Computed electron affinity, ionisation energy and minimum direct gap for a set of sheets that contain zirconium

The table below lists the electron affinity, ionisation energy and minimum direct gap of 6 sheets that contain zirconium. All values were calculated with HSEsol in VASP 6.6.1. It should be mentioned that the crystal structures were taken from an earlier relaxation with PBE+D3(BJ).

```
crystal	form	electron affinity (eV)	ionisation energy (eV)	minimum direct gap (eV)
ZrHfSe4	2 layers	5.10	6.00	0.9
ZrS2	parallel, S over S	5.23	6.96	2.5
ZrHfS4	single layer	5.13	6.96	1.9
ZrNCl	single layer	4.50	7.40	3.2
ZrSnS4	single layer	6.18	7.19	1.7
ZrSe2	4 layers	5.21	6.00	1.7
```

In most cases, a crystal whose minimum direct gap is larger also has an ionisation energy that is higher. The tendency does not hold for every pair. Compare ZrS2 and ZrSnS4: ZrS2 has the larger minimum direct gap (2.5 eV against 1.7 eV), while its ionisation energy is lower (6.96 eV against 7.19 eV). Of the crystals in the table, 3 contain sulfur. Their mean ionisation energy is 7.04 eV, whereas the remaining crystals have a mean of 6.47 eV.